### Crystals of space group Cm and their densities of states near the Fermi level

In this section we compare 13 crystals of space group Cm. With PBEsol in Quantum ESPRESSO, we calculate their densities of states near the Fermi level, which the table lists. The crystal structures come from an earlier relaxation with PBE. The formula of each crystal fixes its mean atomic mass, so this column is not a result of the calculations.

\begin{tabular}{lrr}
\hline
crystal & DOS within 0.2 eV of the Fermi level (states/eV per atom) & mean atomic mass (u) \\
\hline
Ta3WC2N2 & 0.390 & 97.34 \\
TaSi4C5 & 0.320 & 35.33 \\
Si2SnPb5 & 0.255 & 151.36 \\
CuAgGeTe3 & 0.214 & 104.47 \\
B2AsN & 0.203 & 27.64 \\
ZrNb2MoN4 & 0.319 & 53.63 \\
CuAgGeSe3 & 0.170 & 80.16 \\
Si2Ge5Sn & 0.021 & 67.25 \\
SrMg2Al2 & 0.420 & 38.04 \\
Si4GeC3 & 0.217 & 27.63 \\
GePb4C3 & 0.357 & 117.18 \\
Ta2SbPS2 & 0.347 & 96.46 \\
BaMg2Al2 & 0.534 & 47.98 \\
\hline
\end{tabular}

The mean atomic mass does not follow the density of states near the Fermi level in any clear way here.

Calculations of this kind do not show whether all of these crystals can be made, and some of them exist only on paper.